# Calculated change in volume per atom, gap between filled and empty levels and maximum atomic spin moment of molybdenum-doped crystals

For this report, the change in volume per atom, gap between filled and empty levels and maximum atomic spin moment of 7 molybdenum-doped crystals were calculated with r2SCAN using the unnamed code, and the results are collected in the following table.

```
crystal	crystal structure	defect	change in volume (%)	gap between filled and empty levels (eV)	max. spin moment of an atom (μB)
Ge	diamond	Mo-doped, cell of 54 atoms	0.40	0.35	1.523
GeTe	R3m	Mo-doped, cell of 32 atoms	-1.75	0.00	2.992
Bi2SeO2	I4/mmm	Mo-doped, cell of 25 atoms	0.49	0.20	1.742
In2O3	R-3c	Mo-doped, cell of 40 atoms	-0.30	0.00	1.660
GaP	zinc blende	Mo-doped, cell of 32 atoms	0.33	0.00	0.653
Na3VO4	I-42m	Mo-doped, cell of 32 atoms	1.29	0.72	0.367
Al2O3	R-3c	Mo-doped, cell of 40 atoms	2.76	2.76	1.863
```

There is a tendency in the table for a larger gap between filled and empty levels to go together with a larger change in volume per atom, even if not every crystal fits it. One exception can be seen when comparing Mo-doped Ge with Mo-doped Bi2SeO2. Although Mo-doped Ge has the larger gap between filled and empty levels (0.35 eV against 0.20 eV), its change in volume per atom of 0.40 % is smaller than that of Mo-doped Bi2SeO2, which is 0.49 %. At 2.76 %, the change in volume per atom of Mo-doped Al2O3 is the largest in the table, whereas Mo-doped GeTe has the smallest change in volume per atom, with -1.75 %. A mean change in volume per atom of 1.06 % is found for the 4 crystals that contain oxygen, against -0.34 % for all the others.